For 16 crystals of three elements, the longitudinal speed of sound, bulk modulus, density and Debye temperature were calculated with PET-OMat-S using UPET 0.3.1, and the results are collected below.

| crystal | structure | longitudinal speed of sound (km/s) | bulk modulus (GPa) | density (g/cm³) | elastic Debye temperature (K) |
|---|---|---|---|---|---|
| Mn2CoNi | Pmmm | 6.1 | 173 | 8.9 | 545.06 |
| PbTiO3 | cubic perovskite | 6.0 | 170 | 8.0 | 476.04 |
| FeCo2Ni | P2/m | 5.6 | 163 | 8.8 | 462.02 |
| Si5Sn2C3 | Cm | 6.0 | 90 | 4.2 | 428.77 |
| AlCoIr2 | P3m1 | 5.2 | 224 | 14.4 | 413.81 |
| ScCoH2 | Pmmm | 5.5 | 110 | 4.7 | 354.63 |
| CoCuPt | P3m1 | 4.7 | 186 | 13.4 | 345.11 |
| FeRu5Sn6 | C2/m | 4.9 | 131 | 8.9 | 327.58 |
| Li4AgCl5 | Immm | 4.4 | 33 | 2.8 | 296.38 |
| Ti4Pd7Ge6 | Im-3m | 4.8 | 140 | 8.4 | 287.08 |
| Zr3HfCu2 | P2/m | 4.4 | 105 | 8.3 | 285.49 |
| HfZn2Ge | P4/mmm | 4.0 | 94 | 9.6 | 280.30 |
| Th2GdFe9 | R3m | 3.7 | 92 | 10.0 | 238.23 |
| Ta3Te5Se | Cm | 3.4 | 49 | 9.1 | 237.03 |
| Pb2TeS | P4/mmm | 3.2 | 47 | 7.6 | 182.07 |
| GePb6C | Cm | 2.2 | 31 | 8.9 | 102.25 |

Of all entries, Mn2CoNi has the highest longitudinal speed of sound, at 6.1 km/s, and GePb6C the lowest longitudinal speed of sound, at 2.2 km/s. Across the table, a higher longitudinal speed of sound and a higher Debye temperature generally occur together. The trend does not hold for Si5Sn2C3 and FeCo2Ni, among others: Si5Sn2C3 has the higher longitudinal speed of sound of the two (6.0 km/s against 5.6 km/s) but a lower Debye temperature (428.77 K against 462.02 K).